**Work function and mean nearest-neighbour distance for films that contain lithium**

The table gives work function and mean nearest-neighbour distance for 16 films that contain lithium, calculated with r2SCAN in the unnamed plane-wave code.

| crystal | crystal structure | film | work function (eV) | mean nearest-neighbour distance (Å) |
|---|---|---|---|---|
| LiCo2CuSi4(010) | – | 11 Å, Li at the surface | 2.408 | 2.3115 |
| Li2PtSb(110) | F-43m | 9.0 Å | 4.059 | 2.6190 |
| LiGaAu(110) | half-Heusler | 10.6 Å | 3.544 | 2.5563 |
| LiNi2Sn(110) | Heusler | 4.2 Å | 3.821 | 2.4966 |
| Li2Mg(100) | Cmcm | 7.3 Å | 3.289 | 2.8129 |
| Li2Ga4PtRh(10-10) | R-3m | 6.3 Å | 4.164 | 2.5557 |
| LiMgBi(110) | half-Heusler | 11.4 Å | 3.101 | 2.7957 |
| LiNb2O5(010) | Pmmn | 6.1 Å | 2.948 | 1.8833 |
| LiOsO3(11-20) | R-3c | 5.1 Å | 5.101 | 1.8619 |
| Li2VO2F(100) | C2/m | 8.8 Å | 3.040 | 1.9146 |
| Li2GaAu(110) | F-43m | 8.7 Å | 3.916 | 2.5962 |
| LiC6(10-10) | P6/mmm | 7.5 Å | 5.703 | 1.4829 |
| LiTiO2(11-20) | R-3m | 4.3 Å | 2.739 | 1.9281 |
| Li5Cd2(110) | – | 11 Å, Cd at the surface | 3.864 | 2.8710 |
| Li7Sn2(100) | Cmmm | 9.7 Å | 2.779 | 2.7102 |
| Li3Cu3Sb2(100) | – | 9 Å, Li at the surface | 3.627 | 2.5814 |

LiC6(10-10) has the largest work function in the table, at 5.703 eV, and LiCo2CuSi4(010) the smallest, at 2.408 eV. Knowing the work function of a crystal in this table says little about its mean nearest-neighbour distance. For LiTiO2(11-20) and Li7Sn2(100) the work function is nearly equal, 2.739 eV against 2.779 eV, whilst the mean nearest-neighbour distance is 1.9281 Å against 2.7102 Å.